# Table of static permittivity and elastic constant C44 for crystals of three elements

The table lists static permittivity and elastic constant C44 for 10 crystals of three elements, all calculated at the PBEsol level with VASP.

<table>
<tr><th>crystal</th><th>structure</th><th>static relative permittivity</th><th>C44 (GPa)</th></tr>
<tr><td>CsKBr2</td><td>P-3m1</td><td>5.7</td><td>9.2</td></tr>
<tr><td>KNbS3</td><td>R3m</td><td>37.8</td><td>11.6</td></tr>
<tr><td>ScGaO3</td><td>R32</td><td>18.6</td><td>77.2</td></tr>
<tr><td>Lu2SeO2</td><td>P-3m1</td><td>13.6</td><td>88.1</td></tr>
<tr><td>Sc2ZnO4</td><td>spinel</td><td>16.8</td><td>90.2</td></tr>
<tr><td>Mg2SiO4</td><td>spinel</td><td>7.8</td><td>127.7</td></tr>
<tr><td>ScAlO3</td><td>P6_3/mmc</td><td>17.0</td><td>135.9</td></tr>
<tr><td>B2CS</td><td>R3m</td><td>10.3</td><td>157.6</td></tr>
<tr><td>GeSiC2</td><td>P-4m2</td><td>10.8</td><td>213.5</td></tr>
<tr><td>B4PN3</td><td>P-43m</td><td>8.4</td><td>308.1</td></tr>
</table>

Of all entries, B4PN3 has the highest elastic constant C44 (308.1 GPa) and CsKBr2 the lowest (9.2 GPa). The elastic constant C44 and the static permittivity do not follow each other in any clear way here.